## A table of computed elastic constant C33 and elastic constant C44 for crystals that contain silicon

This table gives computed elastic constant C33 and elastic constant C44 for 12 crystals that contain silicon. The calculations used PET-OMat-S as implemented in UPET 0.3.1. Whether every crystal here can be made is not settled by such calculations. Some of them are known only on paper.

| crystal | C33 (GPa) | C44 (GPa) |
|---|---|---|
| Al8Si5B (R-3m) | 130.2 | 6 |
| Ta3Si3Ge5C (P3m1) | 183.8 | 27 |
| NiPd2RuSi2 (P3m1) | 104.4 | 29 |
| Si5Sn (P31m) | 168.1 | 41 |
| CoPtRu2Si8 (R3m) | 217.9 | 51 |
| Si2Ge5C3 (R3m) | 195.7 | 53 |
| Ni5Ru3Si2Ge2 (P3m1) | 263.3 | 53 |
| FeRuSi4 (R-3m) | 243.2 | 65 |
| HfNiRuSi2 (I-4m2) | 322.4 | 79 |
| Rh4SiAs (R-3m) | 243.8 | 100 |
| YNbBe2Si2 (P-3m1) | 213.7 | 117 |
| Si7SnC8 (P3m1) | 476.8 | 118 |

The elastic constant C44 spans from 6 GPa for Al8Si5B to 118 GPa for Si7SnC8. A higher elastic constant C44 usually goes with a higher elastic constant C33 in this set. The trend does not hold for YNbBe2Si2 and Ni5Ru3Si2Ge2. YNbBe2Si2 has an elastic constant C44 of 117 GPa, which is higher than the 53 GPa of Ni5Ru3Si2Ge2. Its elastic constant C33 of 213.7 GPa is still lower than the 263.3 GPa of Ni5Ru3Si2Ge2. A similar elastic constant C44 does not imply a similar elastic constant C33 here. YNbBe2Si2 and Si7SnC8 have elastic constants C44 of 117 GPa and 118 GPa but elastic constants C33 of 213.7 GPa and 476.8 GPa.